# Degree of spin polarisation near the Fermi level, mean nearest-neighbour distance and maximum atomic spin moment of crystals that contain germanium

Below are the degree of spin polarisation near the Fermi level, mean nearest-neighbour distance and maximum atomic spin moment of 6 crystals that contain germanium. The values come from PBE calculations done in the unnamed code, not from measurement.

| crystal | degree of spin polarisation (%) | mean nearest-neighbour distance (Å) | max. spin moment of an atom (μB) |
|---|---|---|---|
| MnRh2Ge (Heusler) | 16 | 2.6305 | 3.7 |
| MnNi2Ge (Heusler) | 24 | 2.5142 | 3.4 |
| MnCo2Ge (Heusler) | 96 | 2.4821 | 3.0 |
| FeSiGe (Ima2) | 25 | 2.4551 | 1.1 |
| Co4PtGe (P-6m2) | 57 | 2.4159 | 1.7 |
| CdCu2GeO4 (P-3m1) | 34 | 1.9010 | 0.2 |

In most cases, the crystal with the larger mean nearest-neighbour distance also has the larger maximum atomic spin moment. Compare FeSiGe and Co4PtGe: FeSiGe has a larger mean nearest-neighbour distance, 2.4551 Å against 2.4159 Å, and still its maximum atomic spin moment of 1.1 μB is smaller than the 1.7 μB of Co4PtGe.